Listed below are 12 films that contain zinc with their band gap, work function, mean nearest-neighbour distance and surface energy, all calculated with PBEsol using GPAW 26.7.0.

```json
[
  {"crystal": "KZnBi(100)", "crystal structure": "P4/nmm", "film": "4.7 Å", "band gap (eV)": 0.0, "work function (eV)": 2.9, "mean nearest-neighbour distance (Å)": 2.94, "surface energy (J/m²)": 0.307},
  {"crystal": "ZnO(110)", "crystal structure": "rock salt", "film": "9.1 Å", "band gap (eV)": 0.0, "work function (eV)": 5.2, "mean nearest-neighbour distance (Å)": 2.04, "surface energy (J/m²)": 1.630},
  {"crystal": "TiZn(110)", "crystal structure": "CsCl type", "film": "6.6 Å", "band gap (eV)": 0.0, "work function (eV)": 4.4, "mean nearest-neighbour distance (Å)": 2.66, "surface energy (J/m²)": 2.097},
  {"crystal": "ZnCo2Ge(110)", "crystal structure": "Heusler", "film": "6.0 Å", "band gap (eV)": 0.0, "work function (eV)": 4.9, "mean nearest-neighbour distance (Å)": 2.41, "surface energy (J/m²)": 1.688},
  {"crystal": "Zn2PdPt(001)", "crystal structure": "Cmcm", "film": "8.1 Å", "band gap (eV)": 0.0, "work function (eV)": 4.7, "mean nearest-neighbour distance (Å)": 2.60, "surface energy (J/m²)": 1.739},
  {"crystal": "ZnCu6(100)", "crystal structure": "C2/m", "film": "5.1 Å", "band gap (eV)": 0.0, "work function (eV)": 4.7, "mean nearest-neighbour distance (Å)": 2.48, "surface energy (J/m²)": 1.852},
  {"crystal": "ZnAl2(10-10)", "crystal structure": "CdI2 type", "film": "12.1 Å", "band gap (eV)": 0.0, "work function (eV)": 4.3, "mean nearest-neighbour distance (Å)": 2.70, "surface energy (J/m²)": 0.995},
  {"crystal": "ZnAl2Ga2Pt(010)", "crystal structure": "R3m", "film": "8.4 Å", "band gap (eV)": 0.0, "work function (eV)": 4.5, "mean nearest-neighbour distance (Å)": 2.51, "surface energy (J/m²)": 1.166},
  {"crystal": "Zn3CdS4(010)", "crystal structure": "Amm2", "film": "9.3 Å", "band gap (eV)": 0.0, "work function (eV)": 4.9, "mean nearest-neighbour distance (Å)": 2.24, "surface energy (J/m²)": 1.393},
  {"crystal": "ZnCrTe2(11-20)", "crystal structure": "R-3m", "film": "7.9 Å", "band gap (eV)": 0.0, "work function (eV)": 4.3, "mean nearest-neighbour distance (Å)": 2.67, "surface energy (J/m²)": 0.565},
  {"crystal": "BaZn2Sn2(100)", "crystal structure": "P4/nmm", "film": "9.5 Å", "band gap (eV)": 0.0, "work function (eV)": 3.6, "mean nearest-neighbour distance (Å)": 2.86, "surface energy (J/m²)": 0.685},
  {"crystal": "Li2ZnGe(110)", "crystal structure": "F-43m", "film": "10.8 Å", "band gap (eV)": 0.0, "work function (eV)": 3.4, "mean nearest-neighbour distance (Å)": 2.57, "surface energy (J/m²)": 0.762}
]
```

The highest surface energy in the table belongs to TiZn(110), at 2.097 J/m², and the lowest to KZnBi(100), at 0.307 J/m². As a tendency, the surface energy increases with the work function. An exception appears when Zn3CdS4(010) is compared with TiZn(110). With a work function of 4.9 eV against 4.4 eV, Zn3CdS4(010) has the larger work function, while its surface energy (1.393 J/m²) is lower than that of TiZn(110) (2.097 J/m²).